## Summary of calculated density and volume per atom in crystals that contain nitrogen

We calculated the density and volume per atom of 15 crystals that contain nitrogen with PET-MAD-S 1.6+D3(BJ), using UPET, and collect the results here. The column with the mean atomic mass needs no calculation, since it follows from the formula.

| crystal | mean atomic mass (u) | density (g/cm³) | volume per atom (Å³) |
|---|---|---|---|
| AlB5N6 (P-62m) | 14 | 2.39 | 9.56 |
| Al5BN6 (R3) | 19 | 3.35 | 9.48 |
| Si3N4 (I-43d) | 20 | 3.51 | 9.48 |
| TiBrN (Pmmn) | 47 | 4.32 | 18.15 |
| Sc3AlN4 (R-3m) | 27 | 4.36 | 10.37 |
| Y5AlN6 (P-6m2) | 46 | 4.80 | 16.00 |
| YAl3In2N6 (Cm) | 40 | 5.13 | 13.04 |
| Sc3AlInN5 (I4mm) | 35 | 5.26 | 10.94 |
| Ge3N4 (P31c) | 39 | 5.30 | 12.27 |
| AlGa4N5 (I-4) | 38 | 5.63 | 11.08 |
| AlGa7N8 (P3m1) | 39 | 5.84 | 11.15 |
| YSc2InN4 (Cccm) | 44 | 5.85 | 12.41 |
| Ga3InN4 (P3m1) | 48 | 6.43 | 12.28 |
| YInN2 (Cm) | 58 | 7.18 | 13.40 |
| GaN (NiAs type) | 42 | 7.28 | 9.55 |

If you sort the crystals by volume per atom, the mean atomic mass mostly increases along with it, though a few crystals break the pattern. Compare AlGa4N5 and GaN. The volume per atom is larger for AlGa4N5 (11.08 Å³ against 9.55 Å³), but the mean atomic mass of AlGa4N5 is lower (38 u against 42 u), contrary to the trend. A second exception is AlB5N6 against Si3N4: AlB5N6 has the larger volume per atom (9.56 Å³ against 9.48 Å³), yet its mean atomic mass of 14 u is lower than the 20 u of Si3N4. Taking only the 4 crystals that contain yttrium, the mean volume per atom is 13.71 Å³. The remaining crystals average 11.30 Å³.